# Change in volume per atom, substitution energy and distance to the site's neighbours of strontium-doped crystals

Calculations with PBEsol in VASP 6.6.1 provide the change in volume per atom, substitution energy and distance to the site's neighbours of the 11 strontium-doped crystals compiled below.

| crystal | crystal structure | defect | change in volume (%) | substitution energy (eV) | mean distance to neighbours (Å) |
|---|---|---|---|---|---|
| RbZn4As3 | P4/mmm | Sr-doped, cell of 32 atoms | -2.48 | -0.462 | 3.8179 |
| BaAu5 | P6/mmm | Sr-doped, cell of 36 atoms | -0.62 | 0.006 | 3.5082 |
| Na3Sb | P6_3/mmc | Sr-doped, cell of 24 atoms | 3.55 | -0.036 | 3.5055 |
| LaB6 | Pm-3m | Sr-doped, cell of 56 atoms | 0.33 | 0.855 | 3.0410 |
| CaNi2 | cubic Laves | Sr-doped, cell of 24 atoms | 1.02 | 0.668 | 3.0037 |
| BaZrO3 | cubic perovskite | Sr-doped, cell of 40 atoms | -0.50 | 0.188 | 2.9313 |
| Ba2LaCu3O6 | P4/mmm | Sr-doped, cell of 24 atoms | -1.60 | -0.032 | 2.7516 |
| La2O3 | P-3m1 | Sr-doped, cell of 30 atoms | 0.37 | 3.742 | 2.6037 |
| LaNbO4 | C2/c | Sr-doped, cell of 24 atoms | 2.38 | 4.163 | 2.5464 |
| CaNiH3 | cubic perovskite | Sr-doped, cell of 40 atoms | 1.70 | 0.440 | 2.5183 |
| Ba4Ta2O9 | P6_3/m | Sr-doped, cell of 30 atoms | -3.56 | -0.752 | 2.4251 |

No clear relation between distance to the site's neighbours and substitution energy is apparent in this table. All defects are taken as neutral. Their energies are given for atoms exchanged with the pure elements.